# Computed volume per atom and density of crystals that contain gold

For 11 crystals that contain gold, the table reports the volume per atom and density. These are calculated values: the unnamed code was used with PBE+D3(BJ) throughout.

| crystal | structure | volume per atom (Å³) | density (g/cm³) |
|---|---|---|---|
| AuBiS2 | P3m1 | 26.32 | 7.4 |
| VAuO2 | R-3m | 13.38 | 8.7 |
| Au2ICl | Amm2 | 26.70 | 8.6 |
| InAuS2 | P3m1 | 24.65 | 6.3 |
| AuBSe2 | P3m1 | 19.02 | 8.0 |
| Au2BrF | I4_1md | 22.16 | 9.2 |
| Ga3Au3TeSe5 | Cm | 24.63 | 7.4 |
| AlAuI4 | R-3m | 31.02 | 6.5 |
| GaAuSeS | P-6m2 | 24.09 | 6.5 |
| AuBr | I4_1/amd | 28.03 | 8.2 |
| Li2AuF5 | Cmcm | 14.68 | 4.3 |

There is no clear connection between the volume per atom and the density among these crystals. Mean atomic mass divided by volume per atom gives the density. Expressed in u and Å³, this quotient is multiplied by 1.6605 to give g/cm³.